A table of formation energy and volume per atom for crystals of space group P4/nmm that contain silicon

Using Quantum ESPRESSO with PBEsol, we calculated the formation energy and volume per atom of 15 crystals of space group P4/nmm that contain silicon. The results are tabulated here. Unlike the other columns, the mean atomic mass comes from the formula alone.

```
crystal,formation energy (eV/atom),volume per atom (Å³),mean atomic mass (u)
NaInSi,0.05,24.20,55
ZrSiTe,-0.88,20.58,82
NaGaSi,-0.04,20.53,40
NaAlSi,-0.09,20.52,26
LaMnSi,-0.51,19.81,74
CaMnSi,-0.38,19.12,41
HfSiS,-1.27,16.30,80
PdSiGe,0.00,16.04,69
ZrCuSiAs,-0.69,15.73,64
TiSiSe,-0.96,15.70,52
HfPdSiP,-0.76,15.46,86
WSiAs,-0.14,15.22,96
TiPdSi,-0.43,15.20,61
ZrCuSi2,-0.62,15.11,53
VPdSi,-0.17,14.08,62
```

No clear relation between formation energy and volume per atom is apparent in this table.